Crystals of space group P4/mmm that contain copper: calculated Poisson's ratio, electron–phonon coupling constant, electron mean free path at 300 K and basal-plane phonon-limited resistivity at 300 K

We calculated the Poisson's ratio, electron–phonon coupling constant, electron mean free path at 300 K and basal-plane phonon-limited resistivity at 300 K of 8 crystals of space group P4/mmm that contain copper with r2SCAN in the unnamed plane-wave code. The results are collected in the table below.

\begin{tabular}{lrrrr}
\hline
crystal & Poisson's ratio & electron–phonon coupling λ & electron mean free path at 300 K (nm) & basal-plane phonon-limited resistivity at 300 K (μΩ cm) \\
\hline
TiAl2Cu & 0.23 & 0.337 & 7.8 & 14.23 \\
Al3Cu & 0.26 & 0.320 & 20.8 & 3.35 \\
Al2CuRu & 0.26 & 0.292 & 17.0 & 7.92 \\
CaCuO2 & 0.27 & 0.112 & 31.0 & 4.34 \\
Al2CuIr & 0.29 & 0.401 & 19.0 & 11.28 \\
Ti2AlCu & 0.29 & 0.392 & 4.6 & 29.37 \\
Al2CuRh & 0.30 & 0.411 & 17.9 & 10.63 \\
Ta2CuW & 0.37 & 0.723 & 3.7 & 35.74 \\
\hline
\end{tabular}

The Poisson's ratio and the electron–phonon coupling constant tend to rise together: a higher Poisson's ratio usually goes with a larger electron–phonon coupling constant. Compare CaCuO2 and TiAl2Cu. CaCuO2 has the higher Poisson's ratio, 0.27 against 0.23. Its electron–phonon coupling constant, however, is smaller: 0.112 against 0.337.